For 13 crystals that contain iridium, the table gives the Fermi velocity and density of states near the Fermi level as calculated with PW91 in FLEUR. All structures come from a prior relaxation with PBE. We take the mean atomic mass from the formula, not from the calculations.

| crystal | mean Fermi velocity (×10⁵ m/s) | mean atomic mass (u) | DOS within 0.2 eV of the Fermi level (states/eV per atom) |
|---|---|---|---|
| PtIrW2 (Pmm2) | 5.194 | 189 | 0.50 |
| ZrIr3 (Cu3Au type) | 5.023 | 167 | 0.71 |
| AgIrW2 (Pmm2) | 3.917 | 167 | 0.68 |
| Ir2Ru (CdI2 type) | 6.315 | 162 | 0.92 |
| CuIrW2 (Pmm2) | 3.989 | 156 | 0.66 |
| Rh2Ir (CdI2 type) | 5.183 | 133 | 1.23 |
| IrRu2 (CdI2 type) | 5.839 | 131 | 0.97 |
| ZnRhIrGe (F-43m) | 3.635 | 108 | 0.45 |
| NiCuIrRu (Pmm2) | 3.013 | 104 | 1.01 |
| Co3Ir (R-3m) | 2.771 | 92 | 1.34 |
| Al2RhIr (Heusler) | 4.405 | 87 | 0.33 |
| Al2CoIr (Heusler) | 3.382 | 76 | 0.42 |
| LiAl2Ir (Heusler) | 7.625 | 63 | 0.39 |

Sorting by mean atomic mass does not bring the Fermi velocity values into any clear order.